Calculated band gap, effective hole mass and effective electron mass of crystals of two elements

The table below lists the band gap, effective hole mass and effective electron mass of 6 crystals of two elements, calculated at the PBE+rVV10L level with VASP. The geometries were taken from earlier relaxations performed with PBE+D3(BJ).

```
crystal  structure  band gap (eV)  hole mass (mₑ)  electron mass (mₑ)
TeSe5           C2            0.3            0.18                0.08
As2Se3        C2/m            0.5            0.27                0.21
Se5O            C2            0.6            0.45                0.38
Se5S            C2            0.7            0.29                0.14
MoSe2     P6_3/mmc            0.7            0.90                0.51
As2S3         C2/m            0.8            0.40                0.32
```

The effective electron mass and the effective hole mass tend to increase together, so that crystals whose effective electron mass is larger mostly show a larger effective hole mass. Not all pairs follow the trend. For As2Se3, the effective electron mass is larger than for Se5S (0.21 mₑ against 0.14 mₑ), while the effective hole mass of As2Se3 (0.27 mₑ) is smaller than that of Se5S (0.29 mₑ). The effective electron mass ranges from 0.08 mₑ for TeSe5 to 0.51 mₑ for MoSe2.